I calculated the volume per atom and density of 10 crystals that contain nitrogen with PBE in VASP and list the results in the table below. Note on the mass column: these values follow from the formulas and were not computed.

| crystal | volume per atom (Å³) | mean atomic mass (u) | density (g/cm³) |
|---|---|---|---|
| AgSe3N (R3c) | 21.86 | 71.8 | 5.5 |
| RbHfCuN2 (P-4m2) | 18.85 | 71.1 | 6.3 |
| WMo7N8 (P-6m2) | 10.14 | 60.5 | 9.9 |
| Ga4As2PN (Pm) | 19.79 | 59.2 | 5.0 |
| GaIn2N3 (I4/mmm) | 12.09 | 56.9 | 7.8 |
| Mg2PbN2 (P-3m1) | 14.89 | 56.8 | 6.3 |
| VMn3N (Pm-3m) | 10.36 | 46.0 | 7.4 |
| Al4GaInN6 (P3m1) | 11.66 | 31.4 | 4.5 |
| Sc6AlN7 (C2/m) | 11.15 | 28.2 | 4.2 |
| Al6GaBN8 (P-42m) | 10.12 | 22.2 | 3.6 |

The volume per atom ranges from 10.12 Å³ for Al6GaBN8 to 21.86 Å³ for AgSe3N. In general, the volume per atom is larger where the mean atomic mass is higher, although the trend is not strict. An exception is found for WMo7N8 and Mg2PbN2: the mean atomic mass of WMo7N8 is higher (60.5 u against 56.8 u), yet its volume per atom is smaller (10.14 Å³ against 14.89 Å³).